## Crystals of space group I-4m2: lattice parameter a and minimum optical phonon frequency

Here are 17 crystals of space group I-4m2 with their lattice parameter a and minimum optical phonon frequency. The values were calculated with r2SCAN, using VASP.

```
crystal     a (Å)  min. optical phonon at Γ (cm⁻¹)
In2H2C       4.10                           -217.2
Hg3Te2Se     4.58                             15.5
In3Sb2P      4.49                             39.9
GaIn2Sb3     4.54                             41.3
AlIn2Sb3     4.55                             41.8
Si2Pb        4.17                             43.6
In3As2N      4.07                             45.3
Ga3Sb2As     4.24                             49.2
Be4CdSe3S2   3.66                             50.2
Ga2InSbP2    4.12                             62.8
Si2Ge3Sn     4.05                             64.9
GaIn2P3      4.06                             66.9
Al2GaAs2P    3.97                             93.9
Si5Ge        3.87                            124.2
ZrGeO4       3.82                            163.5
Sc2H2C       3.89                            192.8
B3AsP2       3.26                            220.8
```

The minimum optical phonon frequency and the lattice parameter a mostly move in opposite directions here, with a higher minimum optical phonon frequency usually meaning a smaller lattice parameter a. The tendency does not hold for AlIn2Sb3 and In2H2C. Although AlIn2Sb3 has a higher minimum optical phonon frequency (41.8 cm⁻¹ against -217.2 cm⁻¹), its lattice parameter a (4.55 Å) is larger than that of In2H2C (4.10 Å). When you read the phonon frequencies below, look out for negative values. They stand for imaginary frequencies, and they tell us that the structure is not stable as it is.